Below are the density of states near the Fermi level, work function and surface energy of 7 films with (111) faces, each calculated with PBE using GPAW 26.7.0 with local orbitals.

| crystal | crystal structure | film | DOS within 0.2 eV of the Fermi level (states/eV per atom) | work function (eV) | surface energy (J/m²) |
|---|---|---|---|---|---|
| Be2B(111) | antifluorite | 10.6 Å | 0.296 | 4.276 | 2.0 |
| GaFe3(111) | Cu3Au type | 8.4 Å | 0.857 | 4.666 | 2.2 |
| Ir2P(111) | antifluorite | 9.7 Å | 0.338 | 4.962 | 1.9 |
| Co3Ag(111) | Cu3Au type | 6.4 Å | 0.944 | 4.799 | 1.9 |
| Fe(111) | bcc | 10.6 Å | 1.158 | 3.406 | 3.3 |
| Co3Cu(111) | Cu3Au type | 4.1 Å | 0.949 | 3.829 | 2.4 |
| Ta(111) | bcc | 9.6 Å | 1.243 | 3.843 | 2.8 |

The surface energy and the density of states near the Fermi level tend to rise together in this table. Be2B(111) and Co3Ag(111) do not fit the tendency. With 2.0 J/m² against 1.9 J/m², Be2B(111) has the higher surface energy, while its density of states near the Fermi level of 0.296 states/eV per atom is lower than the 0.944 states/eV per atom of Co3Ag(111). I find the highest density of states near the Fermi level for Ta(111) (1.243 states/eV per atom) and the lowest for Be2B(111) (0.296 states/eV per atom).